# Calculated outward shift of the neighbours and defect formation energy of point defects in crystals that contain tellurium

The table below lists the outward shift of the neighbours and defect formation energy of 12 point defects in crystals that contain tellurium, all of which I calculated with PBE+D3(BJ) in VASP.

| crystal | crystal structure | defect | mean outward shift of neighbours (Å) | defect formation energy (eV) |
|---|---|---|---|---|
| Ga3InTe2Se2 | P3m1 | Ga-on-In antisite, cell of 32 atoms | -0.14 | -0.254 |
| Mo4Te2Se5S | Pm | Se-on-Te antisite (site 2 of 2), cell of 24 atoms | -0.03 | -0.762 |
| Sc2Te3 | R-3m | Te vacancy (3-fold site), cell of 34 atoms | 0.21 | 3.103 |
| TiTaTe4 | P-3m1 | Te vacancy (next to 3 Ti), cell of 23 atoms | 0.08 | 2.940 |
| ZrHfTe2Se2 | P2/m | Hf-on-Zr antisite, cell of 24 atoms | -0.02 | 0.143 |
| WMoTe2S2 | Pmn2_1 | S vacancy (site 2 of 2), cell of 23 atoms | 0.08 | 3.192 |
| Mo4TeSe7 | P3m1 | Te-on-Se antisite (site 1 of 7), cell of 36 atoms | 0.07 | 0.687 |
| InSb3Te3Se3 | P1 | Te vacancy (next to 2 In and 1 Sb), cell of 29 atoms | -0.32 | 1.191 |
| Pt3TeSe5 | Cm | Se vacancy (site 5 of 5), cell of 26 atoms | 0.02 | 2.366 |
| Bi2Sb2Te3Se3 | R3m | Sb vacancy (site 2 of 2), cell of 29 atoms | -0.03 | 2.264 |
| Mo2TeSe3 | P3m1 | Se-on-Mo antisite (next to 6 Se), cell of 24 atoms | 0.10 | 4.695 |
| NbWTe2S2 | P-6m2 | S-on-Te antisite, cell of 24 atoms | -0.07 | -1.315 |

When I compared the defect formation energy with the outward shift of the neighbours, a higher defect formation energy was most of the time linked to a larger outward shift of the neighbours. I noticed at least one case that does not fit. With 1.191 eV, the defect formation energy of the Te vacancy in InSb3Te3Se3 is higher than the -0.762 eV of the Se-on-Te antisite in Mo4Te2Se5S, but the outward shift of the neighbours of the Te vacancy in InSb3Te3Se3 is smaller, at -0.32 Å against -0.03 Å. A further exception in my data is the Sb vacancy in Bi2Sb2Te3Se3 compared with the Te-on-Se antisite in Mo4TeSe7. Although the defect formation energy of the Sb vacancy in Bi2Sb2Te3Se3 is higher (2.264 eV, against 0.687 eV for the Te-on-Se antisite in Mo4TeSe7), its outward shift of the neighbours is smaller, at -0.03 Å compared with 0.07 Å.

The defect energies are for neutral defects, with atoms taken from or added to the pure elements.